# Computed change in volume per atom, distance to the site's neighbours and substitution energy across fluorine-doped crystals that contain oxygen

Below are 11 fluorine-doped crystals that contain oxygen with their change in volume per atom, distance to the site's neighbours and substitution energy, each calculated in SevenNet 0.13.0 using SevenNet-l3i5.

```
crystal     crystal structure                     defect  change in volume (%)  mean distance to neighbours (Å)  substitution energy (eV)
Mg3ZnO4                P2_1/m  F-doped, cell of 32 atoms                   2.0                             2.27                      0.85
TiO2                       C2  F-doped, cell of 24 atoms                   1.6                             1.97                     −0.23
LiAsO3                    R-3  F-doped, cell of 40 atoms                   1.4                             2.10                     −0.74
BaRuO3                   R-3m  F-doped, cell of 30 atoms                   0.4                             2.24                     −1.03
Al3GaO6                    Cm  F-doped, cell of 30 atoms                   2.6                             2.09                      1.21
Ba3HfTi2O9               Cmm2  F-doped, cell of 30 atoms                   0.8                             2.21                     −0.12
PtRuO4                   Cmmm  F-doped, cell of 24 atoms                   1.1                             2.12                     −0.70
K2TaSbO6                Fm-3m  F-doped, cell of 40 atoms                   0.8                             2.14                     −0.50
MgZnO2                  P-6m2  F-doped, cell of 32 atoms                   1.3                             2.21                      0.14
HfSnO4                   Cmmm  F-doped, cell of 24 atoms                   2.3                             2.28                      0.15
CuO                  P4_2/mmc  F-doped, cell of 32 atoms                   1.1                             2.08                     −0.73
```

Of all entries, F-doped BaRuO3 shows the smallest change in volume per atom, 0.4 %, and F-doped Al3GaO6 the largest change in volume per atom, 2.6 %. As a rule, where the change in volume per atom is larger, the substitution energy is higher too. Not every pair follows the rule. The change in volume per atom of F-doped LiAsO3 is larger than that of F-doped Ba3HfTi2O9, 1.4 % against 0.8 %, yet its substitution energy, −0.74 eV, is lower than that of F-doped Ba3HfTi2O9, −0.12 eV. The energies describe neutral defects, with atoms exchanged against the pure elements.